The table lists the mean nearest-neighbour distance, band gap, effective electron mass and effective hole mass of 13 crystals that contain magnesium, which we calculate with MS2 in GPAW.

| crystal | structure | mean nearest-neighbour distance (Å) | band gap (eV) | electron mass (mₑ) | hole mass (mₑ) |
|---|---|---|---|---|---|
| Mg3Te2Se | P3m1 | 2.682 | 2.540 | 0.2 | 0.521 |
| LiMgAs | half-Heusler | 2.666 | 1.649 | 0.3 | 0.335 |
| MgCdSe2 | P3m1 | 2.595 | 1.803 | 0.2 | 0.410 |
| MgS | rock salt | 2.594 | 3.419 | 0.4 | 0.533 |
| MgSe | wurtzite | 2.572 | 3.392 | 0.2 | 0.641 |
| MgIn2S4 | spinel | 2.510 | 2.259 | 0.4 | 0.774 |
| MgCdSeS | R3m | 2.499 | 2.128 | 0.2 | 0.460 |
| MgGeAs2 | I-42d | 2.482 | 1.271 | 0.1 | 0.202 |
| MgZnSe2 | P3m1 | 2.481 | 2.085 | 0.2 | 0.387 |
| MgHgS2 | P-4m2 | 2.480 | 1.481 | 0.2 | 0.426 |
| MgZnSeS | P3m1 | 2.430 | 2.217 | 0.2 | 0.575 |
| MgSiAs2 | I-42d | 2.425 | 1.553 | 0.3 | 0.282 |
| MgBeSe2 | P3m1 | 2.318 | 3.367 | 0.2 | 0.605 |

Sorting by band gap, we find that the effective hole mass mostly rises along with it. A comparison of MgS and MgIn2S4 runs against this tendency. MgS has the larger band gap of the two (3.419 eV against 2.259 eV), while its effective hole mass (0.533 mₑ) is smaller than that of MgIn2S4 (0.774 mₑ).